Computed change in volume per atom, distance to the site's neighbours and substitution energy for a set of zinc-doped crystals

For 17 zinc-doped crystals we collect here the change in volume per atom, distance to the site's neighbours and substitution energy, obtained from calculations with MACE-MPA-0 in MACE.

| crystal | crystal structure | defect | change in volume (%) | mean distance to neighbours (Å) | substitution energy (eV) |
|---|---|---|---|---|---|
| Ca3Ag3SbAs2 | P-62m | Zn-doped, cell of 54 atoms | −0.24 | 3.196 | 0.148 |
| ScAl | R-3m | Zn-doped, +4.5% biaxial strain in the (111) plane, cell of 32 atoms | −0.12 | 2.965 | 0.113 |
| Ag3Au | Cu3Au type | Zn-doped, cell of 32 atoms | −0.49 | 2.909 | 0.081 |
| Al2Cu | CdI2 type | Zn-doped, cell of 27 atoms | −0.33 | 2.770 | 0.110 |
| Al2GaInSb4 | Cm | Zn-doped, cell of 32 atoms | −0.03 | 2.687 | 0.131 |
| Ga2CuAgSe4 | I-4 | Zn-doped, cell of 32 atoms | −0.88 | 2.527 | −0.560 |
| Ti4Cu2O | F-43m | Zn-doped, cell of 28 atoms | 0.71 | 2.521 | −0.081 |
| Al2AsP | P3m1 | Zn-doped, cell of 36 atoms | 0.52 | 2.445 | 1.145 |
| Sc2GaN3 | I4/mmm | Zn-doped, cell of 30 atoms | 1.44 | 2.338 | 0.412 |
| TaC | rock salt | Zn-doped, cell of 54 atoms | −0.08 | 2.256 | 3.057 |
| MoN | P6_3/mmc | Zn-doped, cell of 32 atoms | 0.46 | 2.237 | 1.363 |
| KMgF3 | cubic perovskite | Zn-doped, cell of 35 atoms | 0.93 | 2.067 | 3.637 |
| MgRh2O4 | spinel | Zn-doped, cell of 28 atoms | −0.08 | 2.037 | 2.420 |
| LiAl4Cu3O8 | C2 | Zn-doped, cell of 32 atoms | 1.01 | 2.022 | 3.596 |
| Al2GaN3 | P3m1 | Zn-doped, cell of 48 atoms | 0.43 | 2.022 | 3.311 |
| Ge3N4 | P6_3/m | Zn-doped, cell of 42 atoms | 1.74 | 1.972 | 2.096 |
| AlGaB4N6 | Cm | Zn-doped, cell of 72 atoms | 0.55 | 1.885 | 2.614 |

Of the crystals in the table, Zn-doped Ca3Ag3SbAs2 has the largest distance to the site's neighbours, at 3.196 Å, and Zn-doped AlGaB4N6 the smallest, at 1.885 Å. There is a general tendency for the substitution energy to be lower where the distance to the site's neighbours is larger. A counterexample is provided by Zn-doped Ca3Ag3SbAs2 and Zn-doped Ga2CuAgSe4. With a distance to the site's neighbours of 3.196 Å, Zn-doped Ca3Ag3SbAs2 lies above Zn-doped Ga2CuAgSe4 at 2.527 Å, but its substitution energy, at 0.148 eV, is higher than the −0.560 eV found for Zn-doped Ga2CuAgSe4. The 3 crystals that contain silver have a mean distance to the site's neighbours of 2.877 Å, the others one of 2.302 Å. Zn-doped TaC and Zn-doped MoN have almost equal distance to the site's neighbours, 2.256 Å and 2.237 Å, yet their substitution energy is quite different: 3.057 eV for the first and 1.363 eV for the second.